**Mean nearest-neighbour distance and minimum optical phonon frequency of crystals that contain selenium**

Below are calculated values of the mean nearest-neighbour distance and minimum optical phonon frequency for 13 crystals that contain selenium. The method throughout was PBEsol, run in VASP 6.6.1.

```
crystal     structure  mean nearest-neighbour distance (Å)  min. optical phonon at Γ (cm⁻¹)
Pb5Te4Se         R-3m                                 3.17                            31.64
Zn3TeSeS         Imm2                                 2.43                            55.29
CdHg3Te3Se       Pmm2                                 2.74                            19.83
Cd3TeSe2        I-4m2                                 2.67                            36.16
Mg3Zn5SeS7       P3m1                                 2.36                            22.12
Zn3HgSe2S2       Pmm2                                 2.39                            28.65
SiSnSe         P4/nmm                                 2.72                            27.40
Mg3Se2S          Imm2                                 2.49                            69.45
Zn2CdHgSe4       P3m1                                 2.52                            20.77
GaHgSbSe          R3m                                 2.56                            28.53
Zn2HgSe2S       I-4m2                                 2.43                            29.38
Cd3Te2Se         P3m1                                 2.73                            27.57
Mg5TeSe4        I-4m2                                 2.60                            41.42
```

The mean nearest-neighbour distance is largest for Pb5Te4Se (3.17 Å) and smallest for Mg3Zn5SeS7 (2.36 Å). As far as this table goes, knowing the minimum optical phonon frequency of a crystal tells one little about its mean nearest-neighbour distance.